### Table of mean nearest-neighbour distance, degree of spin polarisation near the Fermi level, maximum atomic spin moment and formation energy for crystals of three elements

The following table contains calculated mean nearest-neighbour distance, degree of spin polarisation near the Fermi level, maximum atomic spin moment and formation energy for 10 crystals of three elements. The calculations were done with PBEsol in VASP 6.6.1.

| crystal | structure | mean nearest-neighbour distance (Å) | degree of spin polarisation (%) | max. spin moment of an atom (μB) | formation energy (eV/atom) |
|---|---|---|---|---|---|
| LiFeSe2 | P6_3mc | 2.4582 | 94.43 | 0.94 | −0.5825 |
| FePd2Pt | Heusler | 2.6502 | 20.63 | 3.21 | 0.0383 |
| Co2SiGe | Pmma | 2.3559 | 55.93 | 0.48 | −0.2764 |
| Fe4Co3Pt | Im-3m | 2.4787 | 72.23 | 2.73 | 0.0194 |
| Ce2BiO2 | I4/mmm | 2.5423 | 89.21 | 0.54 | −2.6238 |
| MnOsSn | P6_3/mmc | 2.6428 | 9.92 | 3.23 | 0.3785 |
| LaMg2Mn | P4/mmm | 2.9439 | 12.96 | 3.52 | 0.2168 |
| LaCeH6 | R-3m | 2.3176 | 98.31 | 0.92 | −0.5779 |
| Co2NiSn | F-43m | 2.5355 | 68.88 | 1.46 | 0.0343 |
| YMnCo | Imma | 2.6302 | 9.22 | 2.23 | −0.0705 |

There is a general tendency for the formation energy to be higher when the maximum atomic spin moment is larger. For LiFeSe2 and Co2SiGe, the trend is reversed: LiFeSe2 has the larger maximum atomic spin moment of the two (0.94 μB and 0.48 μB), but the formation energy of LiFeSe2 (−0.5825 eV/atom) is lower than that of Co2SiGe (−0.2764 eV/atom).